Density and mean nearest-neighbour distance of crystals of space group I4mm that contain silver

The table gives density and mean nearest-neighbour distance for 11 crystals of space group I4mm that contain silver, calculated with PBEsol in VASP. The mean atomic mass column follows directly from each formula.

| crystal | mean atomic mass (u) | density (g/cm³) | mean nearest-neighbour distance (Å) |
|---|---|---|---|
| LaTiAgO4 | 51.23 | 6.7 | 2.0455 |
| Cs2InAgClF5 | 61.90 | 5.1 | 2.3744 |
| AlCu2Ag2 | 73.96 | 8.7 | 2.5683 |
| Na4Ag4Te2SeS | 74.14 | 5.5 | 2.8299 |
| NiCu4Ag2 | 75.52 | 9.9 | 2.5075 |
| Zr4Ti4ZnAg3 | 78.78 | 7.1 | 2.8094 |
| AlAgSn | 84.52 | 7.1 | 2.8619 |
| In2Ni3Ag | 85.60 | 9.2 | 2.5393 |
| LuVAg | 111.26 | 9.7 | 2.8312 |
| BaIn2AgPd | 116.25 | 7.8 | 2.8831 |
| CuAgAu | 122.80 | 13.6 | 2.6621 |

The mean nearest-neighbour distance is largest for BaIn2AgPd and smallest for LaTiAgO4. Where the mean nearest-neighbour distance is larger, the mean atomic mass is mostly higher too. Na4Ag4Te2SeS and In2Ni3Ag go against this tendency. The mean nearest-neighbour distance of Na4Ag4Te2SeS is 2.8299 Å and that of In2Ni3Ag is 2.5393 Å, but the mean atomic mass of Na4Ag4Te2SeS, 74.14 u, is lower than that of In2Ni3Ag, 85.60 u. AlAgSn and CuAgAu are also an exception: AlAgSn has the larger mean nearest-neighbour distance (2.8619 Å against 2.6621 Å), yet its mean atomic mass is lower (84.52 u against 122.80 u).